Listed are 9 films with (0001) faces with their ionisation energy, minimum direct gap and surface energy, all computed at the r2SCAN level in VASP 6.6.1.

```
crystal        crystal structure    film  ionisation energy (eV)  minimum direct gap (eV)  surface energy (J/m²)
LuOF(0001)                  R-3m  12.4 Å                    6.76                    5.364                    1.2
La2O3(0001)                P-3m1  12.1 Å                    5.74                    4.529                    0.8
Sc2O3(0001)                P-3m1  11.1 Å                    7.31                    4.498                    0.6
SiO2(0001)                P3_221   5.5 Å                    8.60                    4.317                    2.6
ScInO3(0001)                 R-3  14.3 Å                    6.36                    3.453                    1.4
Si3As3N(0001)             P6_3/m   9.6 Å                    5.44                    1.530                    0.1
Te(0001)                  P3_121   6.0 Å                    5.85                    0.973                    0.3
Bi(0001)                    R-3m   3.9 Å                    4.83                    0.724                    0.2
Na3Bi(0001)             P6_3/mmc   4.8 Å                    2.81                    0.584                    0.3
```

The largest minimum direct gap belongs to LuOF(0001) (5.364 eV), the smallest minimum direct gap to Na3Bi(0001) (0.584 eV). Where the minimum direct gap is larger, the ionisation energy is mostly higher as well.

Against this, LuOF(0001) has a larger minimum direct gap than SiO2(0001) (5.364 eV against 4.317 eV) but a lower ionisation energy (6.76 eV against 8.60 eV). Crystals that contain oxygen (5 in the table) average 4.432 eV in minimum direct gap, the remaining ones 0.953 eV.